We calculated density, formation energy and lattice parameter a for 8 crystals of space group P4/mmm that contain bromine. The runs used WC in SIESTA. Results are in the table. The calculations do not give the mean atomic mass. The formula fixes it.

| crystal | density (g/cm³) | formation energy (eV/atom) | a (Å) | mean atomic mass (u) |
|---|---|---|---|---|
| CsPbBr2Cl | 4.523 | −1.583 | 5.9145 | 107 |
| Cs2CuSbBr6 | 4.706 | −1.255 | 5.5175 | 93 |
| SrCaPBr | 3.572 | −1.605 | 4.3484 | 60 |
| Cs2ScCuBr6 | 4.673 | −1.712 | 5.2642 | 85 |
| SrCaAsBr | 4.103 | −1.674 | 4.3433 | 71 |
| Cs2CuBiBr6 | 4.940 | −1.275 | 5.6170 | 102 |
| Cs2CuAsBr6 | 4.889 | −1.224 | 5.2962 | 88 |
| Cs2AuBiBr6 | 5.268 | −1.237 | 5.6287 | 115 |

- Crystals with a larger lattice parameter a mostly have a higher mean atomic mass as well.
- Compare CsPbBr2Cl and Cs2AuBiBr6. Lattice parameter a: 5.9145 Å and 5.6287 Å. Mean atomic mass: 107 u and 115 u. So CsPbBr2Cl has the larger lattice parameter a but the lower mean atomic mass.
- The lattice parameter a of CsPbBr2Cl is the largest in the set (5.9145 Å). The lattice parameter a of SrCaAsBr is the smallest (4.3433 Å).

Some of these crystals exist only on paper. Calculations like these do not show which ones can be made.